## How crystals of two elements compare in elastic constant C12 and maximum atomic spin moment

Here we compare 7 crystals of two elements by their elastic constant C12 and maximum atomic spin moment. Every value comes from a PBE calculation in GPAW 26.7.0.

```
crystal     structure  C12 (GPa)  max. spin moment of an atom (μB)
Cu2Ru    antifluorite      121.6                              1.42
Co3Ag      Cu3Au type      137.7                              1.79
CoCu            P-3m1      144.1                              1.67
GaFe3           Fm-3m      156.9                              2.40
Fe4C            Pm-3m      166.2                              3.03
Fe3Si           Fm-3m      184.0                              2.51
FePt3      Cu3Au type      186.9                              3.18
```

The highest elastic constant C12 belongs to FePt3 (186.9 GPa) and the lowest to Cu2Ru (121.6 GPa). Crystals with a larger maximum atomic spin moment mostly have a higher elastic constant C12 as well. With a maximum atomic spin moment of 1.79 μB, Co3Ag outranks CoCu at 1.67 μB. Its elastic constant C12, however, comes out lower: 137.7 GPa for Co3Ag against 144.1 GPa for CoCu. Among the crystals, 4 contain iron. Their mean elastic constant C12 is 173.5 GPa, against 134.5 GPa for all the others.